For 11 crystals of space group F-43m that contain chlorine, we collect here the lattice parameter a, minimum direct gap and density as calculated with PBEsol using VASP. Unlike the other columns, the mean atomic mass comes from the formula alone rather than from the calculations.

| crystal | a (Å) | minimum direct gap (eV) | density (g/cm³) | mean atomic mass (u) |
|---|---|---|---|---|
| CsRbTlSbCl6 | 11.1538 | 1.180 | 3.6 | 75.72 |
| CsRbPbCl6 | 10.3107 | 1.244 | 3.9 | 70.92 |
| CsRbScTlCl6 | 10.9082 | 3.233 | 3.5 | 68.04 |
| CsRbInAgCl6 | 10.3443 | 0.776 | 3.9 | 65.38 |
| CsRbSnCl6 | 10.2240 | 2.535 | 3.4 | 61.09 |
| CsRbLiInCl6 | 10.1585 | 2.907 | 3.5 | 55.28 |
| CsRbNaYCl6 | 10.6072 | 5.056 | 3.0 | 54.30 |
| RbKNaInCl6 | 10.3694 | 3.142 | 2.8 | 47.51 |
| RbKTiCl6 | 9.8027 | 2.102 | 2.7 | 42.79 |
| CsClO4 | 7.8525 | 5.549 | 3.2 | 38.73 |
| NaClO4 | 7.2915 | 4.621 | 2.1 | 20.41 |

In this set the mean atomic mass and the minimum direct gap pull in opposite directions: where the mean atomic mass is higher, the minimum direct gap is mostly smaller. Not every crystal follows this pattern. Compare CsRbScTlCl6 and RbKTiCl6, whose mean atomic mass values are 68.04 u and 42.79 u, respectively. Although the mean atomic mass of CsRbScTlCl6 is higher, its minimum direct gap (3.233 eV) is larger than that of RbKTiCl6 (2.102 eV). Among these crystals, CsClO4 has the largest minimum direct gap at 5.549 eV, while CsRbInAgCl6 has the smallest at 0.776 eV.

These calculations cannot show whether all of the crystals here can be made, and a few of them exist only on paper so far.